### Films with (100) faces that contain oxygen and their electron affinity, ionisation energy and band gap

Below are electron affinity, ionisation energy and band gap of 9 films with (100) faces that contain oxygen, calculated with RPBE using VASP 6.6.1. The structures used here had earlier been relaxed with PBEsol.

| crystal | crystal structure | film | electron affinity (eV) | ionisation energy (eV) | band gap (eV) |
|---|---|---|---|---|---|
| YScO3(100) | C2/m | 5.8 Å | 1.854 | 5.51 | 3.66 |
| ZrSiO4(100) | I-4m2 | 9.3 Å | 2.499 | 5.21 | 2.71 |
| Sr2HfTiO6(100) | I4/m | 11.2 Å | 2.948 | 6.03 | 3.08 |
| HfO2(100) | Pca2_1 | 5.2 Å | 3.069 | 7.24 | 4.18 |
| Nb2O5(100) | Pmmn | 9.5 Å | 4.082 | 6.15 | 2.06 |
| NbGaO4(100) | C2/m | 17.9 Å | 4.183 | 7.54 | 3.35 |
| GaInO3(100) | C2/m | 12.7 Å | 4.541 | 6.51 | 1.97 |
| TiO2(100) | P4_2/mnm | 9.2 Å | 5.121 | 7.54 | 2.42 |
| GeO2(100) | P4_2/mnm | 11.1 Å | 6.151 | 8.27 | 2.11 |

- On the whole, ionisation energy follows electron affinity: where the electron affinity is larger, the ionisation energy tends to be higher.
- The trend does not hold for ZrSiO4(100) and YScO3(100). Although the electron affinity of ZrSiO4(100) is larger (2.499 eV versus 1.854 eV), its ionisation energy is lower (5.21 eV versus 5.51 eV).
- The electron affinity is largest for GeO2(100) and smallest for YScO3(100), at 6.151 eV and 1.854 eV respectively.